Below are 6 crystals of space group P4/nmm that contain bismuth with their band gap and lattice parameter a. All values are calculated, with LDA in SIESTA.

| crystal | band gap (eV) | a (Å) |
|---|---|---|
| BiClO | 2.5 | 3.885 |
| Bi2S2O | 0.8 | 3.944 |
| In2BiF | 0.0 | 4.019 |
| Li4Ag2BiSb | 0.0 | 4.311 |
| KMgBi | 0.5 | 4.794 |
| InBi | 0.0 | 4.870 |

I find that a larger lattice parameter a usually goes with a smaller band gap here. I note KMgBi and In2BiF as one departure from the rule. The lattice parameter a of KMgBi (4.794 Å) is larger than that of In2BiF (4.019 Å), and still its band gap, 0.5 eV, is larger than 0.0 eV. No crystal here has a lattice parameter a above that of InBi (4.870 Å) or below that of BiClO (3.885 Å).